## A table of mean nearest-neighbour distance, bulk modulus, lattice parameter c and Poisson's ratio for crystals of the CdI2 type

In this example we consider 6 crystals of the CdI2 type. For each of them the mean nearest-neighbour distance, bulk modulus, lattice parameter c and Poisson's ratio were calculated at the optB88-vdW level using SIESTA, and the results are collected in the following table.

```json
[
  {"crystal": "HfTe2", "mean nearest-neighbour distance (Å)": 2.904, "bulk modulus (GPa)": 32.9, "c (Å)": 6.7838, "Poisson's ratio": 0.2327},
  {"crystal": "HfSe2", "mean nearest-neighbour distance (Å)": 2.690, "bulk modulus (GPa)": 38.2, "c (Å)": 6.2036, "Poisson's ratio": 0.2211},
  {"crystal": "SnS2", "mean nearest-neighbour distance (Å)": 2.639, "bulk modulus (GPa)": 37.8, "c (Å)": 5.7407, "Poisson's ratio": 0.2514},
  {"crystal": "CoCl2", "mean nearest-neighbour distance (Å)": 2.444, "bulk modulus (GPa)": 28.2, "c (Å)": 5.7099, "Poisson's ratio": 0.3120},
  {"crystal": "PtSe2", "mean nearest-neighbour distance (Å)": 2.570, "bulk modulus (GPa)": 40.7, "c (Å)": 5.3918, "Poisson's ratio": 0.2489},
  {"crystal": "PtS2", "mean nearest-neighbour distance (Å)": 2.429, "bulk modulus (GPa)": 48.9, "c (Å)": 5.1069, "Poisson's ratio": 0.2224}
]
```

Broadly speaking, the lattice parameter c increases with the mean nearest-neighbour distance in this set, so that a larger mean nearest-neighbour distance generally means a larger lattice parameter c. The trend does not hold for PtSe2 and CoCl2. Although the mean nearest-neighbour distance of PtSe2 is larger (2.570 Å compared with 2.444 Å), its lattice parameter c of 5.3918 Å is smaller than the 5.7099 Å of CoCl2. The lattice parameter c ranges from 5.1069 Å for PtS2 to 6.7838 Å for HfTe2.